**Computed density and formation energy of crystals that contain molybdenum**

HSE06 calculations in the unnamed plane-wave code supplied the density and formation energy of the 13 crystals that contain molybdenum in the following table. Calculations of this kind do not show whether all of these crystals can be made, and some of them exist only on paper.

```
crystal,structure,density (g/cm³),formation energy (eV/atom)
Cu2Mo,P6/mmm,9.565,0.40
NiMo,Pmma,10.092,0.12
PtMo3,Pm-3n,13.169,-0.07
NbVMo2,P4/mmm,9.111,-0.09
VMo2,I4/mmm,9.259,-0.15
TaNb2Mo3,P4/mmm,11.007,-0.16
WMoN,Imma,13.607,-0.17
Ta5Mo3,P4/mmm,14.606,-0.18
Ta3Mo2,R-3m,14.495,-0.20
VMoSi2Ge2,Aem2,7.036,-0.30
Ta3Mo3C5N,P2,11.762,-0.35
TaMoSi,Fmmm,11.176,-0.45
HfNbMo2N4,P4/mmm,10.287,-0.70
```

Ordering the crystals by formation energy does not bring the density into any recognisable order. For the 3 crystals that contain nitrogen, the mean formation energy comes to −0.41 eV/atom. The remaining crystals average −0.11 eV/atom.